**Table of minimum direct gap and formation energy for a set of crystals that contain phosphorus**

This report covers 10 crystals that contain phosphorus. Their minimum direct gap and formation energy were obtained from PBEsol calculations carried out in VASP 6.6.1 and are given in the following table.

```
crystal     structure  minimum direct gap (eV)  formation energy (eV/atom)
Al5B2As5P2        R3m                    0.302                      -0.173
LiAgP2Se6          C2                    0.857                      -0.229
Al3Sb2P        Cmc2_1                    1.321                      -0.241
AlB3P4          P-4m2                    0.430                      -0.299
Ga2PN          Pmc2_1                    0.195                      -0.348
AlInP2         Pmc2_1                    1.592                      -0.380
Al2Ga6AsP7       P3m1                    1.223                      -0.418
Al2Ga2AsP3        R3m                    1.427                      -0.456
Al3InP4         I-42m                    1.603                      -0.480
MgZnPF          P-6m2                    0.181                      -1.323
```

Within this set of crystals, the minimum direct gap gives no reliable indication of the formation energy. The 7 crystals that contain aluminium have a mean formation energy of -0.350 eV/atom, compared with -0.633 eV/atom for the others.